Below are the Young's modulus and Debye temperature of 12 crystals of space group Pmm2. The calculations used PET-OMat-S as implemented in UPET.

```
crystal    Young's modulus (GPa)  elastic Debye temperature (K)
AlCu4Ag3                    71.6                         237.62
MoGeSnC                     65.4                         240.66
In3SbP2                     65.7                         244.94
ZnCdSeS                     59.3                         246.58
Ti3Zn                       62.4                         272.75
PtIrSi2                    157.4                         292.85
CoCu5AgPt                  126.2                         294.88
HfWO5                      119.7                         337.11
TaWSiC                     249.9                         387.82
FeCoNiCu                   178.3                         413.64
Fe3Co4Ni5                  229.3                         476.09
Ti2VMoSi4                  171.1                         488.96
```

TaWSiC has the highest Young's modulus in the table, 249.9 GPa, and ZnCdSeS has the lowest Young's modulus, 59.3 GPa. Crystals with a higher Young's modulus mostly have a higher Debye temperature as well.

AlCu4Ag3 and ZnCdSeS go against this tendency. AlCu4Ag3 has the higher Young's modulus (71.6 GPa against 59.3 GPa), yet its Debye temperature is lower: 237.62 K against 246.58 K. The same happens with TaWSiC and Ti2VMoSi4: TaWSiC has the higher Young's modulus, 249.9 GPa versus 171.1 GPa, while its Debye temperature, 387.82 K, is lower than that of Ti2VMoSi4, 488.96 K. The 3 crystals that contain silicon have a mean Young's modulus of 192.8 GPa, the others a mean of 108.7 GPa.

Not all of these crystals are necessarily possible to make, and calculations of this kind cannot decide this. Some exist only on paper.